**Computed volume per atom and electronic permittivity of crystals of space group Cmc2_1**

Calculations with PBE in the unnamed code provided the volume per atom and electronic permittivity of the 11 crystals of space group Cmc2_1 collected in the following table.

| crystal | volume per atom (Å³) | electronic relative permittivity |
|---|---|---|
| Al3As2P | 22.572 | 9.0 |
| B3P2N | 9.616 | 8.4 |
| Ga3PN2 | 14.292 | 8.2 |
| Sc3BN4 | 11.589 | 8.0 |
| B3PN2 | 7.747 | 6.7 |
| NaGe2N3 | 12.601 | 5.2 |
| Al3BN4 | 9.348 | 4.8 |
| Al2BN3 | 8.885 | 4.7 |
| SrMgH4 | 12.562 | 4.1 |
| SrMgCl4 | 26.062 | 2.9 |
| SrMgF4 | 13.953 | 2.1 |

In the present set, the volume per atom offers no clear indication of the electronic permittivity. Of all the entries, SrMgCl4 shows the largest volume per atom (26.062 Å³), while B3PN2 shows the smallest volume per atom (7.747 Å³).